Calculated density of states near the Fermi level and mean nearest-neighbour distance for crystals that contain niobium

This page collects the density of states near the Fermi level and mean nearest-neighbour distance of 14 crystals that contain niobium, as calculated with LDA in VASP.

| crystal | DOS within 0.2 eV of the Fermi level (states/eV per atom) | mean nearest-neighbour distance (Å) |
|---|---|---|
| NbNi4Ge3 (Pm) | 0.600 | 2.3543 |
| NbCo2Ir (P4/mmm) | 0.824 | 2.5927 |
| TaNbCr2Al2C2 (P3m1) | 0.522 | 2.1709 |
| Ta5Nb (Pmmm) | 1.039 | 2.7110 |
| TaNbWMo3 (Cmm2) | 0.511 | 2.7138 |
| Nb3AgPtW3 (Pmmm) | 0.956 | 2.7450 |
| Nb2VN3 (P-6m2) | 0.155 | 2.1360 |
| Ta2NbP3 (P-3m1) | 0.651 | 2.4949 |
| TiNbCu4 (F-43m) | 1.648 | 2.5221 |
| TaNb2W2 (I4/mmm) | 0.739 | 2.7548 |
| TiNbCN (I4_1md) | 0.346 | 2.1214 |
| NbAlMoC (P-6m2) | 0.413 | 2.2858 |
| ZrNbN2 (P4/mmm) | 0.437 | 2.2207 |
| NbMoCN (Pm) | 0.537 | 2.1571 |

Of all the entries, TaNb2W2 comes out with the largest mean nearest-neighbour distance (2.7548 Å) and TiNbCN with the smallest mean nearest-neighbour distance (2.1214 Å). Crystals with a higher density of states near the Fermi level mostly show a larger mean nearest-neighbour distance as well, with some exceptions. One exception is Ta2NbP3 against TaNbWMo3: Ta2NbP3 has the higher density of states near the Fermi level (0.651 states/eV per atom against 0.511 states/eV per atom), yet its mean nearest-neighbour distance is smaller, at 2.4949 Å compared with 2.7138 Å.